**Table of longitudinal speed of sound and Poisson's ratio: crystals of space group Cmmm**

Each row gives the calculated longitudinal speed of sound and Poisson's ratio of one of 9 crystals of space group Cmmm (PET-OMat-S, UPET 0.3.1).

| crystal | longitudinal speed of sound (km/s) | Poisson's ratio |
|---|---|---|
| NbW3 | 5.01 | 0.322 |
| Mn3Co2PtGe6 | 5.44 | 0.283 |
| TaAl6W | 5.86 | 0.240 |
| CoNi4PdSi12 | 6.41 | 0.374 |
| CoNi2RuSi8 | 6.55 | 0.376 |
| Al4CuAg | 5.42 | 0.298 |
| VMnO4 | 8.35 | 0.302 |
| VW3 | 5.06 | 0.317 |
| Sc2AlInN4 | 8.30 | 0.222 |

No clear link between Poisson's ratio and longitudinal speed of sound appears in these values.